A comparison of density, density of states near the Fermi level and volume per atom for crystals of space group Cmmm

In the following table I have gathered the density, density of states near the Fermi level and volume per atom of 9 crystals of space group Cmmm, which were obtained from revPBE calculations carried out in SIESTA 5.4.2. The mean atomic mass in the table is not a result of the calculations, since it follows directly from the chemical formula.

| crystal | density (g/cm³) | mean atomic mass (u) | DOS within 0.2 eV of the Fermi level (states/eV per atom) | volume per atom (Å³) |
|---|---|---|---|---|
| VWO4 | 7.512 | 50 | 0.4 | 11.0 |
| TaWO4 | 10.096 | 71 | 0.5 | 11.8 |
| NbWO4 | 8.007 | 57 | 0.5 | 11.8 |
| WMo | 14.375 | 140 | 0.5 | 16.2 |
| NbVO4 | 5.072 | 35 | 0.6 | 11.3 |
| NbMo | 9.197 | 94 | 0.6 | 17.1 |
| LiY2MgNi | 3.743 | 54 | 0.7 | 23.8 |
| Y2MgNiAu | 6.750 | 92 | 0.8 | 22.5 |
| TaNb | 12.293 | 137 | 1.4 | 18.5 |

At 23.8 Å³, the volume per atom of LiY2MgNi is the largest in the table, whereas VWO4 has the smallest volume per atom, with 11.0 Å³. In most cases, the crystals with a larger volume per atom are also the ones whose density of states near the Fermi level is higher, so the two properties tend to rise together. One exception can be seen when comparing WMo with NbVO4. Although WMo has the larger volume per atom (16.2 Å³ against 11.3 Å³), its density of states near the Fermi level of 0.5 states/eV per atom is lower than that of NbVO4, which is 0.6 states/eV per atom. Another case that goes against the trend involves LiY2MgNi and TaNb, where the volume per atom of LiY2MgNi (23.8 Å³) is larger than that of TaNb (18.5 Å³), while the density of states near the Fermi level of LiY2MgNi, at 0.7 states/eV per atom, is lower than that of TaNb, at 1.4 states/eV per atom. Taking only the 4 crystals that contain oxygen, the mean volume per atom is 11.5 Å³, while for the remaining crystals it is 19.6 Å³.